This table gives calculated values of the formation energy and Poisson's ratio for 16 crystals of space group P4/mmm that contain nitrogen, obtained with PBEsol in Quantum ESPRESSO.

| crystal | formation energy (eV/atom) | Poisson's ratio |
|---|---|---|
| ZrHfCN | -1.513 | 0.203 |
| ZrNbCN | -1.249 | 0.235 |
| Zr2CN | -1.499 | 0.212 |
| TiNbN2 | -1.588 | 0.269 |
| MgZr2BrN3 | -1.472 | 0.298 |
| Hf3TiN4 | -1.934 | 0.247 |
| TiAlN2 | -1.508 | 0.214 |
| ScInN2 | -0.915 | 0.242 |
| Hf2CN | -1.550 | 0.197 |
| HfNbCN | -1.267 | 0.237 |
| HfTiN2 | -1.919 | 0.235 |
| Mg3BN3 | -0.899 | 0.314 |
| Zr2HfTiN4 | -1.921 | 0.245 |
| ZrHfN2 | -1.960 | 0.254 |
| Ca3BN3 | -1.192 | 0.355 |
| TiNbCN | -1.236 | 0.221 |

Here the Poisson's ratio and the formation energy do not vary together in any recognizable way.